Computed values of defect formation energy and outward shift of the neighbours for point defects in crystals that contain silver

This table holds calculated defect formation energy and outward shift of the neighbours for 13 point defects in crystals that contain silver. I ran the calculations in UPET at the PET-MAD-S 1.6 level.

```
crystal    crystal structure                                                                      defect  defect formation energy (eV)  mean outward shift of neighbours (Å)
SrAgAs              P6_3/mmc                                         As-on-Ag antisite, cell of 24 atoms                         0.825                                  0.08
ZnAgPt2                 Pmmm  Pt-on-Zn antisite, +1% biaxial strain in the (100) plane, cell of 32 atoms                         1.226                                  0.02
TaAgS3                  Cmcm                                                Ag vacancy, cell of 29 atoms                         0.191                                  0.00
Ta3Ag                  Pm-3n                                         Ta-on-Ag antisite, cell of 32 atoms                        -1.513                                 -0.01
Ti2Ag                 I4/mmm  Ti-on-Ag antisite, +2% biaxial strain in the (001) plane, cell of 27 atoms                         0.620                                 -0.01
AgW3              Cu3Au type                                                Ag vacancy, cell of 31 atoms                         4.377                                 -0.03
Ag6SnSb                 Pmm2                                  Ag vacancy (site 1 of 4), cell of 31 atoms                         0.336                                 -0.03
NaAgSe                P4/nmm                                         Ag-on-Na antisite, cell of 24 atoms                         1.688                                 -0.04
In2Ag9Au              P4/mmm                                  Ag vacancy (site 1 of 4), cell of 23 atoms                         0.660                                 -0.04
Al6Ag                   C2/m                                                Ag vacancy, cell of 27 atoms                         0.727                                 -0.05
Ag3As                 P6_3cm                                  Ag vacancy (site 3 of 4), cell of 23 atoms                         0.243                                 -0.05
Al2AgPd              Heusler                                                Al vacancy, cell of 31 atoms                         0.408                                 -0.06
SrAg4SbAs                R3m                                         As-on-Sb antisite, cell of 28 atoms                        -0.151                                 -0.18
```

The defect formation energy of the Ag vacancy in AgW3, 4.377 eV, is the highest in the table, and that of the Ta-on-Ag antisite in Ta3Ag, -1.513 eV, is the lowest. Knowing the defect formation energy of a crystal in this table tells little about its outward shift of the neighbours. I consider only neutral defects, with energies given for atoms exchanged with the pure elements.